# Calculated elastic constant C11 and elastic constant C12 of crystals that contain strontium

This table presents the elastic constant C11 and elastic constant C12 of 14 crystals that contain strontium. The values were computed with r2SCAN using the unnamed plane-wave code.

```
crystal           structure  C11 (GPa)  C12 (GPa)
BaSrBiCl             P4/mmm         52       24.6
SrHg              CsCl type         55       22.0
BaSrSbCl             P4/mmm         57       26.1
BaSrAsCl             P4/mmm         66       30.2
BaSrPCl              P4/mmm         71       32.3
SrAl2           cubic Laves        104       25.2
SrCa2F6               P-3m1        131       57.2
SrMnF6                Fm-3m        141       10.6
Sr2LiRuO6              I4/m        180       48.6
SrGe2PbO6            P4/mmm        316      131.1
Sr2Ti2O5             P4/mmm        318      137.2
SrTiO3               I4/mcm        334       90.6
SrHfO3     cubic perovskite        367       78.2
SrNbO3     cubic perovskite        376       97.7
```

As a rule, those crystals whose elastic constant C11 is higher also have an elastic constant C12 that is higher. An exception is SrMnF6 compared with BaSrSbCl. Its elastic constant C11 is higher: 141 GPa versus 57 GPa. Its elastic constant C12 is lower: 10.6 GPa versus 26.1 GPa. Similarly, whereas SrHfO3 has a higher elastic constant C11 than SrGe2PbO6 (367 GPa and 316 GPa respectively), the elastic constant C12 of SrHfO3 is lower than that of SrGe2PbO6, with values of 78.2 GPa and 131.1 GPa. Of all the entries, SrNbO3 shows the highest elastic constant C11 (376 GPa) and BaSrBiCl the lowest (52 GPa).